Here are 15 point defects in crystals that contain cobalt with their distance to the site's neighbours and change in volume per atom. The values were calculated with EAM, using LAMMPS.

| crystal | crystal structure | defect | mean distance to neighbours (Å) | change in volume (%) |
|---|---|---|---|---|
| Fe2Co3Ni3 | P-4m2 | 16.7% Al | 2.5604 | 2.498 |
| CoNiPt2 | Pmmm | 25% Al | 2.6775 | 2.458 |
| Fe3CoNi8 | Pmmm | 6.25% Al | 2.5508 | 1.666 |
| Fe2CoNi | P4/mmm | 12.5% Au | 2.5810 | 1.509 |
| FeCo2 | P-3m1 | 25% Pt | 2.5358 | 1.181 |
| FeCo6Ni5 | P3m1 | 5% Pd | 2.5348 | 0.868 |
| Fe3Co | P4/mmm | 12.5% Pd | 2.5123 | 0.840 |
| FeCoNiPt | Pmmm | 12.5% Au, −1% biaxial strain in the (001) plane | 2.5797 | 0.794 |
| Co2Pd | P-6m2 | 12.5% Au | 2.6449 | 0.594 |
| Fe4CoNi3 | Cmmm | 16.7% Pt | 2.5449 | 0.465 |
| Co5Ni4Pd | P3m1 | 8.33% Fe | 2.5197 | 0.147 |
| CoNiPd2 | P4/mmm | 12.5% Cu | 2.6627 | 0.142 |
| TaCo3 | Cu3Au type | 25% W | 2.5916 | -0.219 |
| Co | fcc | 12.5% Ni | 2.5067 | -0.347 |
| CoCu4 | C2/m | 8.33% Ni | 2.5393 | -0.542 |

Knowing the distance to the site's neighbours of a crystal here tells you little about its change in volume per atom. The distance to the site's neighbours ranges from 2.5067 Å for Co with 12.5% Ni up to 2.6775 Å for CoNiPt2 with 25% Al.